# Crystals with the Heusler structure: shear modulus and Fermi velocity

Here you will find calculated values of the shear modulus and Fermi velocity for 9 crystals with the Heusler structure. The calculations were done with PBEsol in VASP 6.6.1.

| crystal | shear modulus (GPa) | mean Fermi velocity (×10⁵ m/s) |
|---|---|---|
| V2RuW | 125.8 | 3.112 |
| LiCo2Sn | 72.7 | 3.136 |
| AgRu2W | 65.2 | 3.309 |
| MnNi2Ge | 29.3 | 3.997 |
| MgGaNi2 | 44.3 | 5.452 |
| HfInCu2 | 56.1 | 7.395 |
| ZnPd2Bi | 10.7 | 7.904 |
| CdCu2Pb | 0.7 | 11.278 |
| Li2InPb | 17.1 | 11.599 |

Of all crystals in the table, V2RuW has the highest shear modulus (125.8 GPa) and CdCu2Pb the lowest (0.7 GPa). Crystals with a higher Fermi velocity mostly have a lower shear modulus, though not in every case. HfInCu2 and MnNi2Ge go against this tendency. The Fermi velocity of HfInCu2 (7.395 ×10⁵ m/s) is higher than that of MnNi2Ge (3.997 ×10⁵ m/s), yet its shear modulus (56.1 GPa) is higher than the shear modulus of MnNi2Ge (29.3 GPa). With a Fermi velocity of 3.112 ×10⁵ m/s for V2RuW and 3.136 ×10⁵ m/s for LiCo2Sn, the two are close in this respect. Their shear modulus, however, differs clearly, at 125.8 GPa against 72.7 GPa.